This table gives calculated values of the elastic constant C12, elastic constant C13 and shear modulus for 17 crystals of three elements. The calculations were carried out with PET-OMAD-S in UPET 0.3.1.

```
crystal,structure,C12 (GPa),C13 (GPa),shear modulus (GPa)
Cd2HgTe3,P3m1,32,27.81,12
GeSn2Pb,P3m1,31,26.70,14
KMgSb,P4/nmm,9,13.26,14
La3TeS2,I4/mmm,82,7.68,16
AlAgTe2,I-42d,41,40.57,16
Ga2HgSe4,I-4,23,29.32,19
In7Sb5As2,R3m,27,26.85,21
AlInSe3,R-3,56,45.06,26
MgPb3S4,R-3m,36,48.73,26
SrCuGe3,I4mm,62,47.51,26
Ga5SbAs4,I-4m2,21,42.93,35
Li2CuP,P6_3/mmc,42,16.76,47
Cu2AgPt,R-3m,125,107.79,57
AlBN2,P3m1,168,117.67,137
YZrN2,R-3m,90,111.20,142
ZrMo3N4,P-3m1,186,200.25,205
WMoB4,R-3m,132,177.60,210
```

In this set, WMoB4 stands at the top in shear modulus, with 210 GPa, and Cd2HgTe3 at the bottom, with 12 GPa. As a rule, though not without exceptions, the crystals whose shear modulus is higher are also those whose elastic constant C13 is higher. A case that does not fit is that of Li2CuP and AlAgTe2. The shear modulus is 47 GPa for Li2CuP and 16 GPa for AlAgTe2, and the elastic constant C13 is 16.76 GPa and 40.57 GPa, so the crystal with the higher shear modulus here has the lower elastic constant C13. Another case that runs against the tendency involves La3TeS2 and Cd2HgTe3. The shear modulus is higher for La3TeS2, at 16 GPa, than for Cd2HgTe3, at 12 GPa, whereas the elastic constant C13 is lower for La3TeS2 (7.68 GPa) than for Cd2HgTe3 (27.81 GPa).